Using WC in GPAW, we calculated the maximum atomic spin moments of 9 crystals that contain oxygen, which the table below summarizes. The calculations start from structures previously relaxed with PBE. Unlike the other columns, the mean atomic mass is derived from the formula rather than calculated.

| crystal | max. spin moment of an atom (μB) | mean atomic mass (u) |
|---|---|---|
| BaSrLaRuO6 (R3) | 1.982 | 56.09 |
| ScCrAu2O4 (P-3m1) | 2.746 | 69.36 |
| Cu4O3 (I4_1/amd) | 0.191 | 43.17 |
| TaNbVMoO8 (Cmm2) | 1.795 | 45.73 |
| HfTi2VO8 (Cm) | 0.920 | 37.76 |
| NbV2MoO8 (Pmmm) | 1.457 | 34.89 |
| Hf2TiVO8 (P2/m) | 0.978 | 48.65 |
| LiMoP2O8 (P2_1/c) | 0.799 | 24.40 |
| LiMoP2O8 (P3) | 0.830 | 24.40 |

A larger maximum atomic spin moment is, in most cases, accompanied by a higher mean atomic mass. The trend does not hold for NbV2MoO8 and Cu4O3. Although the maximum atomic spin moment of NbV2MoO8 is larger (1.457 μB compared with 0.191 μB), its mean atomic mass is lower, at 34.89 u against 43.17 u. Values of the maximum atomic spin moment lie between 0.191 μB, for Cu4O3, and 2.746 μB, for ScCrAu2O4.